Table of maximum atomic spin moment, gap between filled and empty levels and maximum shift of a host atom for point defects in crystals that contain oxygen

The table below lists the maximum atomic spin moment, gap between filled and empty levels and maximum shift of a host atom of 18 point defects in crystals that contain oxygen, calculated with r2SCAN in the unnamed code.

| crystal | crystal structure | defect | max. spin moment of an atom (μB) | gap between filled and empty levels (eV) | max. shift of a host atom (Å) |
|---|---|---|---|---|---|
| LiLa2FeO6 | R-3 | O interstitial, cell of 41 atoms | 2.447 | 1.1 | 0.522 |
| ZrHf3O8 | I-42m | Hf vacancy (site 1 of 2), cell of 23 atoms | 0.744 | 0.7 | 0.232 |
| BaY2O4 | spinel | Y interstitial, cell of 29 atoms | 0.085 | 0.0 | 2.151 |
| HfSn3O8 | C222 | Sn vacancy (site 2 of 2), cell of 35 atoms | 0.816 | 0.7 | 0.395 |
| KLiTa2O6 | R3 | Ta vacancy (site 1 of 2), cell of 29 atoms | 1.016 | 1.4 | 0.921 |
| BeTeO4 | I-4 | Te vacancy, cell of 29 atoms | 0.313 | 1.7 | 1.154 |
| YNbO4 | C2/c | Y vacancy, cell of 23 atoms | 0.577 | 0.4 | 0.342 |
| Mg7ZnO8 | Cmmm | Mg vacancy (site 3 of 4), cell of 63 atoms | 0.220 | 0.1 | 0.186 |
| LuAl2GaO6 | R3 | Al vacancy (site 2 of 2), cell of 39 atoms | 0.402 | 0.7 | 0.296 |
| La5YO9 | Cm | La vacancy (site 1 of 5), cell of 44 atoms | 0.764 | 0.1 | 0.994 |
| MgZnO2 | R3m | Mg vacancy, cell of 27 atoms | 0.416 | 0.0 | 0.221 |
| Mg6NiO8 | Fm-3m | Mg interstitial, cell of 31 atoms | 0.909 | 0.5 | 0.248 |
| LaYTa2O8 | C2 | Cu interstitial, cell of 25 atoms | 0.064 | 0.3 | 0.202 |
| Sc2O3 | Ia-3 | Sc interstitial, cell of 41 atoms | 0.173 | 0.0 | 0.624 |
| Li4Nb3Mn3Te2O16 | Cm | Mn-on-Li antisite (site 4 of 4), cell of 28 atoms | 4.099 | 0.3 | 0.203 |
| MnSnO3 | R-3 | Sn-on-Mn antisite, cell of 40 atoms | 4.155 | 1.2 | 0.234 |
| K6Si2O7 | P2_1/c | K vacancy (site 1 of 3), cell of 29 atoms | 0.093 | 0.0 | 0.403 |
| LuScSi2O7 | C2 | Si vacancy, cell of 32 atoms | 0.871 | 1.0 | 0.700 |

The crystals the Y interstitial in BaY2O4 and the Mg vacancy in Mg7ZnO8 mark the two ends of the range in maximum shift of a host atom, with 2.151 Å and 0.186 Å, respectively. No clear relation between gap between filled and empty levels and maximum shift of a host atom can be seen in this table. Separating out the 4 crystals that contain yttrium gives a mean maximum shift of a host atom of 0.922 Å for this subset and 0.453 Å for the others.